Mean nearest-neighbour distance, minimum optical phonon frequency and density of crystals that contain zirconium

The following table holds calculated mean nearest-neighbour distance, minimum optical phonon frequency and density for 10 crystals that contain zirconium. VASP was used with PBE for all of them.

```
crystal             mean nearest-neighbour distance (Å)  min. optical phonon at Γ (cm⁻¹)  density (g/cm³)
ZrHfSi2O8 (I-4)                                    1.75                              164            6.297
Mg2ZrTiO6 (Amm2)                                   1.93                             -103            3.390
Zr2HfSiO8 (Cmm2)                                   1.94                              -28            6.155
BaSrZr2O6 (R3m)                                    2.24                             -127            5.607
KLaZr2O6 (P4/mmm)                                  2.24                              -87            5.280
Zr2HfTiSe8 (P-42m)                                 2.60                              -43            6.100
ZrS (P4/nmm)                                       2.62                               38            5.685
BaZrSe3 (P6_3/mmc)                                 2.88                              -55            5.287
ZrCd3 (Cu3Au type)                                 3.13                               90            8.199
YZr (WC type)                                      3.34                               84            5.489
```

Crystals with a higher density mostly have a higher minimum optical phonon frequency as well. The tendency does not hold for Zr2HfTiSe8 and YZr. The density of Zr2HfTiSe8 is 6.100 g/cm³, that of YZr is 5.489 g/cm³. The minimum optical phonon frequency of Zr2HfTiSe8 is -43 cm⁻¹, that of YZr is 84 cm⁻¹, so it is lower for Zr2HfTiSe8. BaSrZr2O6 and KLaZr2O6 also depart from the tendency: BaSrZr2O6 has the higher density (5.607 g/cm³ against 5.280 g/cm³), yet its minimum optical phonon frequency is lower (-127 cm⁻¹ against -87 cm⁻¹). BaSrZr2O6 and ZrS have nearly the same density: 5.607 g/cm³ and 5.685 g/cm³. Their minimum optical phonon frequencies differ clearly: -127 cm⁻¹ and 38 cm⁻¹. The highest density in the table belongs to ZrCd3, at 8.199 g/cm³. The lowest belongs to Mg2ZrTiO6, at 3.390 g/cm³.

Check the phonon table for negative frequencies. Each one stands for an imaginary frequency. Their presence means that this form of the structure is not stable. These calculations do not settle whether each crystal can be made. Several may exist only on paper.